The estimated Vickers hardness and elastic constant C12 of crystals that contain phosphorus

In the table that follows, 10 crystals that contain phosphorus are listed together with their estimated Vickers hardness and elastic constant C12, as calculated with SevenNet-0 in SevenNet.

| crystal | structure | estimated Vickers hardness (GPa) | C12 (GPa) |
|---|---|---|---|
| Ga4Sb3P | P-43m | 2.42 | 36.95 |
| In2AsP | R3m | 3.36 | 35.89 |
| Ga7Sb2P5 | R3m | 3.51 | 44.46 |
| Al7Sb2As2P3 | R3m | 3.85 | 48.59 |
| Al4SbAs2P | R3m | 3.98 | 46.47 |
| GaP | zinc blende | 4.15 | 56.59 |
| AlGa2P3 | P3m1 | 4.31 | 56.40 |
| Al4SbAsP2 | P-42m | 4.71 | 58.94 |
| Al4AsP3 | P-43m | 5.10 | 70.30 |
| Al5As4P | I-4 | 5.53 | 51.50 |

In general, a higher estimated Vickers hardness is accompanied by a higher elastic constant C12, although the relation is not strict. An exception is provided by Al5As4P and GaP. The estimated Vickers hardness is higher for Al5As4P, at 5.53 GPa compared with 4.15 GPa, yet the elastic constant C12 of Al5As4P is lower, at 51.50 GPa compared with 56.59 GPa. The values of the elastic constant C12 extend from 35.89 GPa, obtained for In2AsP, up to 70.30 GPa, obtained for Al4AsP3.

Calculations of this kind do not show whether all of these crystals can be made, and some of them exist only on paper.